**Worked example: elastic constant C12, elastic constant C13 and transverse speed of sound of crystals of three elements**

The following table collects the elastic constant C12, elastic constant C13 and transverse speed of sound for 7 crystals of three elements. Every entry comes from a calculation with PBE in CP2K 2026.2.

| crystal | structure | C12 (GPa) | C13 (GPa) | transverse speed of sound (km/s) |
|---|---|---|---|---|
| AlB2P3 | I-4m2 | 28 | 69 | 5.9 |
| GaBO3 | R-3c | 147 | 93 | 4.5 |
| HfMoN2 | P-6m2 | 169 | 152 | 4.0 |
| SnSiO4 | I-4m2 | 100 | 126 | 3.6 |
| Zn3Se2S | I-4m2 | 28 | 48 | 2.5 |
| In3SbP2 | I-4m2 | 24 | 38 | 2.3 |
| CdHg2S3 | P3m1 | 41 | 35 | 1.6 |

In most rows, the elastic constant C13 is higher when the transverse speed of sound is higher. This is a tendency rather than a strict rule. An exception appears with AlB2P3 and HfMoN2. Although AlB2P3 has the higher transverse speed of sound (5.9 km/s against 4.0 km/s), its elastic constant C13 of 69 GPa is lower than the 152 GPa of HfMoN2. If we sort by transverse speed of sound, AlB2P3 comes out on top with 5.9 km/s and CdHg2S3 ends up last with 1.6 km/s.